Computed minimum direct gap, ionisation energy and electron affinity of films that contain bismuth

Here we have 7 films that contain bismuth, and for each of them the minimum direct gap, ionisation energy and electron affinity as calculated with PBEsol. The calculations were run in GPAW. The structures used here were not relaxed with the same method. They had been relaxed earlier with r2SCAN.

<table>
<tr><th>crystal</th><th>crystal structure</th><th>film</th><th>minimum direct gap (eV)</th><th>ionisation energy (eV)</th><th>electron affinity (eV)</th></tr>
<tr><td>KBiS2(11-20)</td><td>R-3m</td><td>8.3 Å</td><td>2.031</td><td>4.4</td><td>2.4</td></tr>
<tr><td>Al2InBi2As(010)</td><td>Cm</td><td>4.5 Å</td><td>1.336</td><td>4.7</td><td>3.4</td></tr>
<tr><td>Na3BiO4(010)</td><td>P2/c</td><td>13.4 Å</td><td>1.006</td><td>4.7</td><td>3.7</td></tr>
<tr><td>BiSeI(010)</td><td>Pnma</td><td>8.5 Å</td><td>1.889</td><td>5.6</td><td>3.8</td></tr>
<tr><td>BiAsSe(110)</td><td>Pnma</td><td>3.5 Å</td><td>0.437</td><td>4.8</td><td>4.4</td></tr>
<tr><td>Sc2BiP(11-20)</td><td>P6_3/mmc</td><td>3.8 Å</td><td>0.598</td><td>5.4</td><td>4.8</td></tr>
<tr><td>NaBiF6(001)</td><td>Fm-3m</td><td>13.0 Å</td><td>2.801</td><td>9.6</td><td>6.8</td></tr>
</table>

If we compare the electron affinity with the ionisation energy, we find that the two rise together for the most part. BiAsSe(110) does not fit this tendency: its electron affinity is larger than that of BiSeI(010) (4.4 eV against 3.8 eV), yet its ionisation energy is lower (4.8 eV against 5.6 eV). The largest electron affinity in the table belongs to NaBiF6(001), at 6.8 eV, and the smallest to KBiS2(11-20), at 2.4 eV.